## Poisson's ratio, basal-plane Drude plasma energy, maximum zone-centre phonon frequency without LO shift and Young's modulus in crystals of three elements

I calculated the Poisson's ratio, basal-plane Drude plasma energy, maximum zone-centre phonon frequency without LO shift and Young's modulus of 18 crystals of three elements with PBEsol in the unnamed code, and the table below lists the results.

```
crystal   structure  Poisson's ratio  basal-plane Drude plasma energy (eV)  max. phonon at Γ, no LO shift (cm⁻¹)  Young's modulus (GPa)
NiPdSn2       P-3m1             0.35                                   7.7                                   245                    116
HfTiB2       P4/mmm             0.28                                   6.9                                   633                    230
VMoC2          R-3m             0.25                                   6.8                                   713                    506
AlCu2Mo3     P4/mmm             0.37                                   5.9                                   354                    160
NaZnGe       P4/nmm             0.27                                   5.8                                   196                     51
Al2RhMo      P4/mmm             0.28                                   5.7                                   394                    254
Hf2TaC3      I4/mmm             0.19                                   5.5                                   660                    519
Nb2CuRu      P4/mmm             0.38                                   5.5                                   216                    150
PtSnO2         R-3m             0.41                                   5.2                                   490                     67
TaMoC2        P-3m1             0.25                                   5.0                                   667                    511
AlGaIr2      P4/mmm             0.38                                   4.8                                   370                    185
ZrV2C3       I4/mmm             0.22                                   4.7                                   719                    449
V2GeC           R3m             0.26                                   4.7                                   691                    294
Ti2GaC         R-3m             0.22                                   4.4                                   662                    246
TiGa2Ag       I-4m2             0.32                                   4.4                                   244                    121
WMoGe           R3m             0.39                                   4.1                                   243                    133
HfRuN          P3m1             0.36                                   3.9                                   498                    183
Y3Zn2Ag      P4/mmm             0.29                                   3.4                                   151                     87
```

There is no clear tendency linking the Young's modulus to the basal-plane Drude plasma energy among these crystals. The basal-plane Drude plasma energy ranges from 3.4 eV for Y3Zn2Ag to 7.7 eV for NiPdSn2.